Listed below are 7 crystals that contain lanthanum with their density, volume per atom and formation energy, all calculated with PBE+D4 in CP2K 2026.2.

| crystal | density (g/cm³) | volume per atom (Å³) | formation energy (eV/atom) |
|---|---|---|---|
| RbLaAl2As2 (Pm) | 3.637 | 32.6 | -0.391 |
| LaH2 (rutile) | 4.905 | 15.9 | -0.489 |
| LaSbBr2N2 (Pmm2) | 5.051 | 24.6 | -0.629 |
| LaH2 (fluorite) | 5.393 | 14.5 | -0.743 |
| KLaAl2As2 (Pm) | 3.409 | 31.0 | -0.399 |
| CsLaAl2As2 (Pm) | 3.876 | 34.0 | -0.409 |
| LaSbI2N2 (Pmm2) | 5.456 | 27.5 | -0.516 |

CsLaAl2As2 has the largest volume per atom in the table, at 34.0 Å³, and LaH2 (fluorite) the smallest, at 14.5 Å³. As a rule, though not always, the entries with a higher formation energy also show a larger volume per atom. For RbLaAl2As2 (formation energy -0.391 eV/atom, volume per atom 32.6 Å³) and CsLaAl2As2 (formation energy -0.409 eV/atom, volume per atom 34.0 Å³), the tendency fails: the higher formation energy belongs to RbLaAl2As2, yet its volume per atom is smaller. Of the entries, 3 contain aluminium. Their mean volume per atom is 32.5 Å³, against 20.6 Å³ for the remainder. Along the series KLaAl2As2 31.0 Å³, RbLaAl2As2 32.6 Å³, CsLaAl2As2 34.0 Å³, only one element changes, moving down its group, and the volume per atom rises at each step. Whether every one of these crystals can be made is not shown by calculations like these, and some exist only on paper.